# Crystals that contain arsenic, calculated band gap and effective hole mass

The table lists band gap and effective hole mass for 9 crystals that contain arsenic, calculated with PBEsol in GPAW. Band gaps calculated with PBEsol usually fall below measured values.

```
crystal             band gap (eV)  hole mass (mₑ)
B3AsP2 (I-4m2)              1.085            0.26
Li18SbAs5 (P-62m)           0.517            0.46
AlGa5As6 (P3m1)             0.529            0.09
Al6SbAs5 (P3m1)             0.508            0.28
Ga4In2As3P3 (Cm)            0.600            0.12
BaHfAs2O8 (P-3m1)           3.656            1.88
Al12BiSb4AsP6 (Cm)          0.469            0.23
NbAsO4 (Cmmm)               0.322            1.54
Sr6BiAsN2 (Fm-3m)           0.323            0.16
```

Band gap ranges from 0.322 eV for NbAsO4 to 3.656 eV for BaHfAs2O8. Sorting by the band gap leaves the effective hole mass without a clear pattern. NbAsO4 and Sr6BiAsN2 match in band gap (0.322 eV against 0.323 eV) but not in effective hole mass (1.54 mₑ against 0.16 mₑ).